## Crystals that contain antimony: mean nearest-neighbour distance, density and band gap

For 15 crystals that contain antimony, the following table gives the mean nearest-neighbour distance, density and band gap as calculated with revPBE in GPAW 26.7.0.

```
crystal,mean nearest-neighbour distance (Å),density (g/cm³),band gap (eV)
In3SbAsP (Imm2),2.6952,5.09,0.00
Al3GaSbAs3 (R3m),2.5382,4.02,0.61
AlBiSb2 (P-4m2),2.8235,5.30,0.00
Al3GaSb3As (R3m),2.6098,4.24,0.34
SnSb (P6/mmm),3.1265,6.81,0.00
AlSb (wurtzite),2.7074,4.03,0.97
Al3GaSb2As2 (Cmm2),2.5749,4.14,0.44
CsHgSb (P6_3/mmc),3.3355,5.66,0.00
InSb (wurtzite),2.8878,5.28,0.00
Al3GaSb4 (P-43m),2.7096,4.32,0.44
AlGa3Sb4 (P3m1),2.7086,4.89,0.00
Al2SbAs (P-4m2),2.5735,3.83,0.74
B2SbAs (P3m1),2.1484,5.55,0.64
AlGa3Sb2P2 (Amm2),2.5146,4.36,0.17
InAlSb2 (R3m),2.7506,4.75,0.19
```

The band gap and the density largely run against each other: a larger band gap usually comes with a lower density. Compared with AlGa3Sb2P2, B2SbAs has a larger band gap, 0.64 eV against 0.17 eV, but a density that is higher, 5.55 g/cm³ against 4.36 g/cm³.